Calculated maximum gap near the Fermi level and change in volume per atom of tantalum-doped crystals that contain oxygen

The table below holds 9 tantalum-doped crystals that contain oxygen. Its columns give the maximum gap near the Fermi level and change in volume per atom. The values come from calculations with r2SCAN in VASP.

| crystal | crystal structure | defect | max. gap near the Fermi level (eV) | change in volume (%) |
|---|---|---|---|---|
| Bi2SeO2 | I4/mmm | Ta-doped, cell of 25 atoms | 1.28 | 4.67 |
| Sr3V2O8 | R-3m | Ta-doped, cell of 26 atoms | 4.08 | 3.04 |
| GeO2 | P4_2/mnm | Ta-doped, cell of 48 atoms | 2.35 | 2.58 |
| K2WO4 | C2/m | Ta-doped, cell of 28 atoms | 4.40 | 1.08 |
| W3MoO12 | Pmm2 | Ta-doped, cell of 32 atoms | 1.00 | 0.94 |
| Ba2ZnWO6 | Fm-3m | Ta-doped, cell of 40 atoms | 3.24 | 0.26 |
| HfTiO4 | P2_12_12 | Ta-doped, cell of 24 atoms | 3.05 | 0.08 |
| NbAlO4 | C2/m | Ta-doped, cell of 36 atoms | 4.07 | 0.05 |
| NbPO5 | P4/nmm | Ta-doped, cell of 28 atoms | 3.73 | −0.42 |

The largest maximum gap near the Fermi level in the table is that of Ta-doped K2WO4. The smallest is that of Ta-doped W3MoO12. The maximum gap near the Fermi level and the change in volume per atom show no clear relation in this table.